Below are ionisation energy, surface energy and minimum direct gap for 7 films that contain gallium. The values come from PBEsol calculations run in VASP 6.6.1.

```
crystal,crystal structure,film,ionisation energy (eV),surface energy (J/m²),minimum direct gap (eV)
NaLiGa2Te4(100),I-4,6.8 Å,5.12,0.323,1.4
Ga3In2As5(100),I-4m2,4.1 Å,5.07,0.509,1.1
Ga3SbAs2(11-20),P3m1,8.3 Å,4.79,0.573,1.0
Ga2InAs3(11-20),P3m1,6.2 Å,5.00,0.635,0.6
GaAgBrN(11-20),R3m,5.0 Å,5.50,0.642,0.8
Ga5SbAs2P2(100),Imm2,8.0 Å,4.67,0.680,0.7
Ga2InP3(100),I-4m2,5.9 Å,5.19,0.843,0.8
```

Mostly, the minimum direct gap is smaller in crystals whose surface energy is higher. Ga2InP3(100) and Ga2InAs3(11-20) go against this. Ga2InP3(100) has the higher surface energy (0.843 J/m² against 0.635 J/m²), yet its minimum direct gap is larger: 0.8 eV against 0.6 eV. The minimum direct gap ranges from 0.6 eV for Ga2InAs3(11-20) to 1.4 eV for NaLiGa2Te4(100).